For 9 crystals that contain titanium, the table gives the mean nearest-neighbour distance, density and formation energy as calculated with PET-MAD-S 1.6 in UPET 0.3.1.

```
crystal      structure  mean nearest-neighbour distance (Å)  density (g/cm³)  formation energy (eV/atom)
TiTaCN              Cm                               2.1482            10.14                      -1.274
TiWSiC             R3m                               2.2362             8.76                      -0.442
Zr2HfTi2N5        Immm                               2.1992             7.88                      -1.930
ZrTi2Nb2N5         R3m                               2.1767             6.97                      -1.621
HfTi2NbSi4        Pmm2                               2.5969             6.32                      -0.460
ZrTi3Si4Ge4         C2                               2.5736             5.67                      -0.449
ZrTiSe4           Imma                               2.5987             5.15                      -1.411
Zr2TiVSi4         Pmmm                               2.6065             5.15                      -0.407
Ti3V2Si3      P6_3/mcm                               2.5268             4.78                      -0.808
```

The mean nearest-neighbour distance mostly decreases as the density increases: a higher density usually comes with a smaller mean nearest-neighbour distance. The tendency does not hold for TiWSiC and ZrTi2Nb2N5. With a density of 8.76 g/cm³, TiWSiC exceeds ZrTi2Nb2N5 (6.97 g/cm³) in this respect, but its mean nearest-neighbour distance of 2.2362 Å is larger than that of ZrTi2Nb2N5, which is 2.1767 Å.